Maximum shift of a host atom and maximum gap near the Fermi level for point defects in crystals that contain sulfur

Below are maximum shift of a host atom and maximum gap near the Fermi level of 9 point defects in crystals that contain sulfur, all computed with PBE+D3(BJ) in VASP.

| crystal | crystal structure | defect | max. shift of a host atom (Å) | max. gap near the Fermi level (eV) |
|---|---|---|---|---|
| Zr2SeS3 | P-3m1 | Zr vacancy (site 2 of 3), cell of 35 atoms | 1.0 | 0.366 |
| ZrHfSeS3 | P3m1 | Li interstitial, cell of 25 atoms | 0.2 | 0.508 |
| ZrS2 | CdI2 type | Zr interstitial, cell of 28 atoms | 0.2 | 0.289 |
| Pd3P2S8 | P-3m1 | S-on-Pd antisite, cell of 26 atoms | 0.1 | 1.417 |
| HfSnSeS3 | P3m1 | S-on-Sn antisite, cell of 24 atoms | 0.2 | 0.342 |
| In4TeSe2S | R3m | S-on-In antisite (site 1 of 4), cell of 32 atoms | 0.7 | 0.321 |
| WS2 | P6_3/mmc | S vacancy, +2% biaxial strain in the (0001) plane, cell of 23 atoms | 0.0 | 0.234 |
| WMoSe2S2 | P3m1 | W-on-Mo antisite, cell of 24 atoms | 0.0 | 0.740 |
| HfSeS | P3m1 | S interstitial, cell of 28 atoms | 1.1 | 0.628 |

Averaged over the 6 crystals that contain selenium, the maximum shift of a host atom is 0.5 Å. Over the remaining crystals it is 0.1 Å. The maximum gap near the Fermi level does not follow the maximum shift of a host atom in any clear way.